# Calculated volume per atom, density, maximum zone-centre phonon frequency without LO shift and band gap of crystals of four elements

Below are 13 crystals of four elements. Their volume per atom, density, maximum zone-centre phonon frequency without LO shift and band gap were calculated with r2SCAN. The program was the unnamed code.

| crystal | structure | volume per atom (Å³) | density (g/cm³) | max. phonon at Γ, no LO shift (cm⁻¹) | band gap (eV) |
|---|---|---|---|---|---|
| AlIn5Sb3As3 | P3m1 | 30.79 | 5.35 | 345.3 | 0.000 |
| ZnCu2PbSe4 | I-42m | 23.92 | 6.21 | 218.7 | 0.000 |
| NaLi2Bi3S6 | C2/m | 22.37 | 5.30 | 262.6 | 1.797 |
| Sr2CdSe2F2 | P-4m2 | 22.29 | 5.15 | 306.3 | 2.446 |
| KTi2PC | P4mm | 22.06 | 2.68 | 578.1 | 0.000 |
| Cd2Si2AsP3 | C2 | 21.88 | 4.26 | 475.1 | 1.532 |
| Ba2TaAsO6 | Fm-3m | 14.26 | 7.29 | 775.1 | 2.612 |
| ZrTiPb2O6 | Cm | 13.81 | 7.81 | 718.1 | 3.210 |
| Ba2NbAlO6 | P4/mmm | 12.87 | 6.33 | 683.9 | 0.705 |
| Ca2HfTiO6 | P4/mmm | 12.58 | 5.31 | 841.0 | 2.128 |
| Lu2CdSiO6 | R-3 | 11.49 | 8.47 | 740.7 | 3.807 |
| Zr2HfTiN4 | I-4m2 | 11.38 | 8.48 | 540.6 | 0.000 |
| LuYGa2O6 | Imm2 | 10.92 | 7.59 | 725.2 | 4.580 |

The highest maximum zone-centre phonon frequency without LO shift in the table belongs to Ca2HfTiO6, at 841.0 cm⁻¹. The lowest belongs to ZnCu2PbSe4, at 218.7 cm⁻¹. As a rule, a higher maximum zone-centre phonon frequency without LO shift goes with a smaller volume per atom in this table.

An exception is Ba2TaAsO6. Its maximum zone-centre phonon frequency without LO shift of 775.1 cm⁻¹ is higher than the 540.6 cm⁻¹ of Zr2HfTiN4. Its volume per atom of 14.26 Å³ is larger than the 11.38 Å³ of Zr2HfTiN4. Ca2HfTiO6 and LuYGa2O6 also depart from the tendency: Ca2HfTiO6 has the higher maximum zone-centre phonon frequency without LO shift (841.0 cm⁻¹ against 725.2 cm⁻¹), yet its volume per atom is larger (12.58 Å³ against 10.92 Å³). The mean maximum zone-centre phonon frequency without LO shift is 747.3 cm⁻¹ for the 6 crystals that contain oxygen. It is 389.5 cm⁻¹ for the others.